# Effective electron mass and density of crystals that contain germanium

The table holds 19 crystals that contain germanium. It lists their effective electron mass and density. GPAW was used to compute these with LDA.

| crystal | structure | electron mass (mₑ) | density (g/cm³) |
|---|---|---|---|
| Ge2N2O | Cmc2_1 | 0.33 | 4.61 |
| Hf2SiGeO8 | I-4 | 1.21 | 8.31 |
| GeSe2 | P3_221 | 0.49 | 5.12 |
| HfSiGeSnO8 | P-1 | 0.37 | 7.13 |
| HfGeSn2O8 | Cmm2 | 0.29 | 7.60 |
| ZrGeO4 | P-4m2 | 0.27 | 6.21 |
| Hf2GeN4 | R3m | 0.18 | 9.67 |
| HfPdGe | half-Heusler | 0.64 | 10.92 |
| Sr2SiGeO6 | P4/mmm | 0.26 | 6.08 |
| ZrTiGe2O6 | Fm-3m | 0.27 | 5.23 |
| MgGeS3 | R-3 | 0.45 | 3.50 |
| Ge2SiN4 | P2_1/m | 0.36 | 4.69 |
| GeSn2N4 | P2_1/m | 0.15 | 5.90 |
| MgZnGe2O6 | R3 | 0.29 | 5.75 |
| SiGe3O8 | Immm | 0.30 | 5.84 |
| GeSeS | Pc | 0.47 | 4.29 |
| GePbTeSe | R3m | 0.14 | 7.65 |
| Si3Ge3N8 | Imm2 | 0.36 | 5.47 |
| HfGeO3 | R3m | 0.63 | 7.34 |

Of all crystals here, Hf2SiGeO8 has the largest effective electron mass. Its value is 1.21 mₑ. The smallest effective electron mass is that of GePbTeSe, at 0.14 mₑ. There is no clear trend of the density with the effective electron mass in this table. HfPdGe and HfGeO3 have nearly the same effective electron mass, 0.64 mₑ and 0.63 mₑ. Their density differs clearly, 10.92 g/cm³ against 7.34 g/cm³. The 6 crystals that contain hafnium have a mean effective electron mass of 0.55 mₑ. The remaining crystals average 0.32 mₑ.

LDA usually gives volumes slightly smaller than measured. Its densities are therefore slightly too high.